Table of Debye temperature, Poisson's ratio, shear modulus and volume per atom for crystals that contain tantalum

The following table gives Debye temperature, Poisson's ratio, shear modulus and volume per atom for 13 crystals that contain tantalum, as calculated by UPET 0.3.1 at the PET-OMat-S level.

| crystal | elastic Debye temperature (K) | Poisson's ratio | shear modulus (GPa) | volume per atom (Å³) |
|---|---|---|---|---|
| TaNbVC3 (P3m1) | 662.94 | 0.2385 | 183.4 | 10.59 |
| HfTaC2 (P4/mmm) | 546.93 | 0.2122 | 193.1 | 11.80 |
| Ta3VO8 (Cmmm) | 456.77 | 0.3036 | 82.3 | 11.99 |
| TaMoN (P3m1) | 356.85 | 0.3577 | 77.7 | 12.99 |
| ZrTaCo4Si4 (Cmmm) | 482.76 | 0.2896 | 92.2 | 13.15 |
| Ta3NbN2 (P3m1) | 341.74 | 0.3525 | 80.1 | 13.63 |
| TaNb3Mo2C3 (P3m1) | 463.88 | 0.3060 | 103.1 | 13.65 |
| TaW3Si8 (Immm) | 545.67 | 0.2036 | 151.6 | 13.94 |
| TaVP2 (Imm2) | 483.56 | 0.2497 | 107.4 | 14.69 |
| Zr2TaWN2 (P4mm) | 308.89 | 0.3196 | 55.8 | 14.71 |
| ZrHf2TaSi8 (C222) | 473.31 | 0.2182 | 97.0 | 15.94 |
| ZrTaSiGe (Pmm2) | 277.48 | 0.3643 | 40.7 | 17.60 |
| TaCu3Se4 (I-42m) | 193.82 | 0.3803 | 16.9 | 22.31 |

Crystals with a higher Poisson's ratio tend to have a lower Debye temperature. The tendency does not hold for TaNbVC3 compared with TaW3Si8. Although TaNbVC3 has the higher Poisson's ratio (0.2385, against 0.2036 for TaW3Si8), its Debye temperature of 662.94 K is higher than the 545.67 K of TaW3Si8. Among the crystals listed, Poisson's ratio is highest for TaCu3Se4 and lowest for TaW3Si8, with 0.3803 and 0.2036 respectively. The 3 crystals that contain nitrogen have a mean Poisson's ratio of 0.3433. For the others, the mean is 0.2766.

Calculations like these do not establish that every listed crystal can be made. Some are known only on paper.